For 17 crystals that contain aluminium, density and effective hole mass were calculated with r2SCAN, using the unnamed plane-wave code. The table gives the results. Mean atomic masses come from the formulas, not from the calculations.

| crystal | structure | density (g/cm³) | hole mass (mₑ) | mean atomic mass (u) |
|---|---|---|---|---|
| AlGaS5 | I-4 | 2.9 | 0.907 | 36.71 |
| Al5As2P2N | R3m | 3.1 | 0.335 | 36.07 |
| AlInC3N6 | R3c | 3.2 | 1.622 | 23.81 |
| Al4SbAsP2 | Pm | 3.3 | 0.267 | 45.82 |
| Al6Sb2AsP3 | P3m1 | 3.3 | 0.286 | 47.77 |
| Al5As4P | Imm2 | 3.5 | 0.289 | 46.56 |
| Sc4AlGaAs6 | P3m1 | 3.8 | 0.287 | 60.51 |
| Al2GaB2N5 | R3m | 4.0 | 0.677 | 21.53 |
| Al2Ga2As3P | P-4m2 | 4.2 | 0.236 | 56.14 |
| Al3InN4 | P3m1 | 4.5 | 0.761 | 31.47 |
| Al2In4SbAs3P2 | P1 | 4.8 | 0.186 | 76.81 |
| Al3InO6 | R-3 | 4.8 | 1.960 | 29.18 |
| ZnAlSbTe | R3m | 4.9 | 0.218 | 85.43 |
| Al2CuAgTe4 | I-42m | 5.3 | 0.289 | 91.97 |
| YAlO3 | cubic perovskite | 5.5 | 0.756 | 32.78 |
| LuScAl2O6 | P-3m1 | 5.7 | 1.167 | 36.99 |
| Sc2AlIn2N5 | C2/m | 6.1 | 0.723 | 41.66 |

The effective hole mass ranges from 0.186 mₑ for Al2In4SbAs3P2 to 1.960 mₑ for Al3InO6. Crystals with a higher mean atomic mass mostly have a smaller effective hole mass. LuScAl2O6 and Al2GaB2N5 go against this. LuScAl2O6 has the higher mean atomic mass (36.99 u against 21.53 u), yet its effective hole mass is larger: 1.167 mₑ against 0.677 mₑ. Of the crystals listed, 3 contain oxygen. For them the effective hole mass averages 1.294 mₑ. The remaining crystals average 0.506 mₑ.